## Phosphorus-doped crystals compared by density of states near the Fermi level, change in volume per atom and substitution energy

The values below are calculated with r2SCAN in VASP and cover the density of states near the Fermi level, change in volume per atom and substitution energy of 16 phosphorus-doped crystals.

| crystal | crystal structure | defect | DOS within 0.4 eV of the Fermi level (states/eV per atom) | change in volume (%) | substitution energy (eV) |
|---|---|---|---|---|---|
| ScTaN2 | P6_3/mmc | P-doped, cell of 32 atoms | 0.044 | 3.5 | 4.0 |
| Ti2CN | I4_1/amd | P-doped, cell of 32 atoms | 0.298 | 3.8 | 3.8 |
| RuO2 | P4_2/mnm | P-doped, cell of 24 atoms | 0.593 | 4.4 | 3.7 |
| TaMoN | P4/nmm | P-doped, cell of 24 atoms | 0.264 | 4.0 | 3.6 |
| ZrN | rock salt | P-doped, cell of 32 atoms | 0.318 | 3.3 | 3.3 |
| TaNbC2 | R-3m | P-doped, cell of 28 atoms | 0.330 | 3.4 | 1.6 |
| Hf2TiCN2 | P3m1 | P-doped, cell of 24 atoms | 0.285 | 4.0 | 1.5 |
| Zr3HfCN3 | P3m1 | P-doped, cell of 32 atoms | 0.254 | 2.6 | 1.2 |
| Si4Ge2SnC3 | P3m1 | P-doped, cell of 30 atoms | 0.168 | 4.1 | 0.8 |
| Hf2InC | P6_3/mmc | P-doped, cell of 32 atoms | 0.283 | 2.3 | 0.8 |
| YAs | rock salt | P-doped, cell of 32 atoms | 0.075 | -0.5 | -0.1 |
| ScB2 | P6/mmm | P-doped, cell of 24 atoms | 0.268 | 2.5 | -0.2 |
| Hf2SiAs3 | P-4m2 | P-doped, cell of 24 atoms | 0.277 | -1.0 | -0.3 |
| Nb3B2 | P4/mbm | P-doped, cell of 30 atoms | 0.278 | 1.7 | -0.6 |
| Rh2As | antifluorite | P-doped, cell of 24 atoms | 0.365 | -1.2 | -0.8 |
| Si4GeC3 | Amm2 | P-doped, cell of 32 atoms | 0.085 | -0.9 | -1.7 |

With 4.4 %, P-doped RuO2 tops the table in change in volume per atom, and P-doped Rh2As comes last with -1.2 %. In most cases, the crystal with the higher substitution energy also has the larger change in volume per atom. Compared with P-doped Si4Ge2SnC3, P-doped ZrN has a higher substitution energy (3.3 eV against 0.8 eV) but a smaller change in volume per atom (3.3 % against 4.1 %), contrary to the trend. Crystals that contain arsenic, 3 in number, reach a mean change in volume per atom of -0.9 %, while the others reach 3.0 %.

The defect energies describe neutral defects, with atoms exchanged with the pure elements.